Maximum atomic spin moment and density of states near the Fermi level of crystals of space group Fm-3m: calculated values

The table below lists the maximum atomic spin moment and density of states near the Fermi level of 10 crystals of space group Fm-3m, as they were calculated with r2SCAN in GPAW. The calculations started from structures that had already been relaxed with PBEsol. Unlike the other columns, the mean atomic mass was not calculated but taken from the chemical formula.

```json
[
  {"crystal": "KNa2VF6", "max. spin moment of an atom (μB)": 1.834, "DOS within 0.2 eV of the Fermi level (states/eV per atom)": 0.75, "mean atomic mass (u)": 25},
  {"crystal": "KVAg2F6", "max. spin moment of an atom (μB)": 1.562, "DOS within 0.2 eV of the Fermi level (states/eV per atom)": 0.81, "mean atomic mass (u)": 42},
  {"crystal": "Mn3Si", "max. spin moment of an atom (μB)": 1.657, "DOS within 0.2 eV of the Fermi level (states/eV per atom)": 0.43, "mean atomic mass (u)": 48},
  {"crystal": "BaLaFe2O6", "max. spin moment of an atom (μB)": 3.483, "DOS within 0.2 eV of the Fermi level (states/eV per atom)": 0.24, "mean atomic mass (u)": 48},
  {"crystal": "Fe3Si", "max. spin moment of an atom (μB)": 2.607, "DOS within 0.2 eV of the Fermi level (states/eV per atom)": 0.67, "mean atomic mass (u)": 49},
  {"crystal": "GaFe3", "max. spin moment of an atom (μB)": 2.551, "DOS within 0.2 eV of the Fermi level (states/eV per atom)": 0.91, "mean atomic mass (u)": 59},
  {"crystal": "KVTl2F6", "max. spin moment of an atom (μB)": 1.831, "DOS within 0.2 eV of the Fermi level (states/eV per atom)": 0.75, "mean atomic mass (u)": 61},
  {"crystal": "Ba2TaRuO6", "max. spin moment of an atom (μB)": 0.778, "DOS within 0.2 eV of the Fermi level (states/eV per atom)": 0.32, "mean atomic mass (u)": 65},
  {"crystal": "Ru3Si", "max. spin moment of an atom (μB)": 1.633, "DOS within 0.2 eV of the Fermi level (states/eV per atom)": 0.92, "mean atomic mass (u)": 83},
  {"crystal": "Fe3Pb", "max. spin moment of an atom (μB)": 2.804, "DOS within 0.2 eV of the Fermi level (states/eV per atom)": 0.91, "mean atomic mass (u)": 94}
]
```

The values of the maximum atomic spin moment were scattered without a clear pattern when set against the density of states near the Fermi level. The density of states near the Fermi level of Ru3Si, 0.92 states/eV per atom, lay close to that of Fe3Pb, 0.91 states/eV per atom. Their maximum atomic spin moment, on the other hand, was clearly different: 1.633 μB against 2.804 μB.